## Crystals that contain selenium: calculated maximum atomic spin moments

For 16 crystals that contain selenium, the maximum atomic spin moments were calculated with PBE using CP2K 2026.2, and the results are collected in the following table. The column for the mean atomic mass requires no calculation, as its values are determined by the chemical formula alone.

| crystal | mean atomic mass (u) | max. spin moment of an atom (μB) |
|---|---|---|
| MnHg5Te4Se2 (Cm) | 143.85 | 4.6 |
| BaSrCrBiSe6 (F-43m) | 95.98 | 3.1 |
| BaV2PbSe6 (P-6m2) | 92.02 | 1.7 |
| MnGe4Te3Se2 (I4mm) | 88.62 | 4.8 |
| MnZn5Te4Se2 (Cm) | 87.52 | 4.7 |
| Mn2HgSe2S (Imm2) | 83.41 | 4.9 |
| Mn2TeSe (P3m1) | 79.11 | 4.9 |
| Rb2MnSe2 (Ibam) | 76.76 | 4.7 |
| Ga2NiSe4 (I-42m) | 73.43 | 1.1 |
| CsCrP2Se7 (C2) | 72.70 | 3.3 |
| V2Se5 (Cmmm) | 70.96 | 1.1 |
| VSe2 (Pnnm) | 69.63 | 1.7 |
| Cr2Se3 (R-3) | 68.18 | 3.5 |
| FeSe (rock salt) | 67.41 | 3.4 |
| MnFeSe2 (P-3m1) | 67.18 | 4.3 |
| NaCrSe2 (C2/m) | 58.23 | 3.3 |

Within this set, the maximum atomic spin moment of a crystal gives little indication of its mean atomic mass. Taking the 3 crystals that contain vanadium as one group, their mean maximum atomic spin moment comes to 1.5 μB, against 3.9 μB for all other crystals in the table.